**Band gap on the k-point mesh and net spin moment per atom of crystals that contain oxygen**

This table gathers calculated band gap on the k-point mesh and net spin moment per atom for 16 crystals that contain oxygen. The calculations were done in VASP 6.6.1 with r2SCAN. All structures used here had first been relaxed with PBE+U. Zero stands for any gap under 0.1 eV. The mean atomic mass in the table is not a result of the calculations. It follows directly from the formula.

| crystal | structure | mean atomic mass (u) | gap on the k-point mesh (eV) | net moment per atom (μB) |
|---|---|---|---|---|
| KBaNiO3 | Cmce | 47 | 1.48 | 0.00 |
| NaFeSnO4 | Pmc2_1 | 37 | 1.09 | 0.00 |
| Mn2Tl2O3 | P4_32_12 | 81 | 0.93 | 0.00 |
| TaFeAgO4 | P4_322 | 58 | 0.67 | 0.00 |
| K6CoO4 | P6_3mc | 33 | 0.38 | 0.00 |
| LiV3O2F6 | P2_1/c | 25 | 0.30 | 0.50 |
| CaCo3Pt4O12 | Im-3 | 59 | 0.20 | 0.45 |
| Ba3TiV2O9 | P-3m1 | 47 | 0.00 | 0.13 |
| ScZn3CrO6 | R3m | 35 | 0.00 | 0.27 |
| MnCrAgO4 | Cmcm | 40 | 0.00 | 0.86 |
| SrCr2Ni2O8 | P1 | 34 | 0.00 | 0.46 |
| Cr9CuAg2O16 | P-4m2 | 36 | 0.00 | 0.89 |
| SrV3Mn4O12 | R-3 | 33 | 0.00 | 1.05 |
| CoCuAgO2 | Pnma | 52 | 0.00 | 0.53 |
| V4Co2O13 | C2/m | 28 | 0.00 | 0.00 |
| Mg3FeNi8O16 | R3m | 31 | 0.00 | 0.50 |

- Crystals with a larger net spin moment per atom mostly have a smaller band gap on the k-point mesh.
- The tendency does not hold everywhere. Compare LiV3O2F6 and V4Co2O13: the net spin moment per atom is 0.50 μB for LiV3O2F6 and 0.00 μB for V4Co2O13, while the band gap on the k-point mesh is 0.30 eV for LiV3O2F6 and 0.00 eV for V4Co2O13, so the band gap on the k-point mesh of LiV3O2F6 is larger.
- Averaged over the 4 crystals that contain chromium, the net spin moment per atom is 0.62 μB. For the rest it is 0.26 μB.